For 9 films that contain arsenic, ionisation energy and minimum direct gap were calculated with PBEsol in the unnamed plane-wave code, and the table gives the results.

```
crystal            crystal structure    film  ionisation energy (eV)  minimum direct gap (eV)
Al2GaInSbAs3(010)                 Cm   8.3 Å                    5.05                     1.32
In3AsP2(010)                    Imm2   6.3 Å                    5.03                     0.95
In2SbAs(110)                   I-42d   6.7 Å                    4.74                     0.51
GaAlAs2(11-20)                   R3m  18.0 Å                    5.12                     1.05
Ga3In2As5(100)                 I-4m2   4.1 Å                    5.07                     1.15
AlGa4As3P2(100)                I-4m2   7.9 Å                    5.18                     1.39
AlInSbAs(11-20)                 P3m1   6.5 Å                    5.10                     1.04
Al2GaAsP2(010)                  Imm2   9.8 Å                    5.41                     1.13
CdGeAsP(11-20)                   R3m   8.1 Å                    4.85                     0.38
```

Of all entries, AlGa4As3P2(100) has the largest minimum direct gap (1.39 eV) and CdGeAsP(11-20) the smallest (0.38 eV). Broadly, minimum direct gap rises with ionisation energy.

An exception is GaAlAs2(11-20). Its ionisation energy, 5.12 eV, is higher than that of Al2GaInSbAs3(010), 5.05 eV, but its minimum direct gap, 1.05 eV, is smaller than the 1.32 eV of Al2GaInSbAs3(010). Split by whether they contain gallium, the crystals give mean minimum direct gaps of 1.21 eV for the 5 that do and 0.72 eV for the others.